Computed minimum direct gaps of selected crystals that contain oxygen

The minimum direct gaps of 7 crystals that contain oxygen were computed with the unnamed plane-wave code, using PBE0+SOC, and are shown in the following table. Mind that the mean atomic mass is not calculated here. It is fixed by the chemical formula.

```
crystal    structure  minimum direct gap (eV)  mean atomic mass (u)
ScAuO2      P6_3/mmc                      3.4                  68.5
LuAuO2      P6_3/mmc                      3.9                 101.0
TiZn2PbO6         R3                      4.3                  48.2
TiZn2SnO6         R3                      5.5                  39.3
TiZn2GeO6         R3                      5.6                  34.7
HfTiZn2O6         R3                      5.8                  45.3
ZrTiZn2O6         R3                      5.8                  36.6
```

There is a tendency for the mean atomic mass to be lower when the minimum direct gap is larger. One exception is HfTiZn2O6. Its minimum direct gap is larger than that of TiZn2GeO6 (5.8 eV against 5.6 eV), and still its mean atomic mass, at 45.3 u, is higher than that of TiZn2GeO6, at 34.7 u. The minimum direct gap falls throughout the series TiZn2GeO6 5.6 eV, TiZn2SnO6 5.5 eV, TiZn2PbO6 4.3 eV, in which one element is taken from one row further down the same group each time.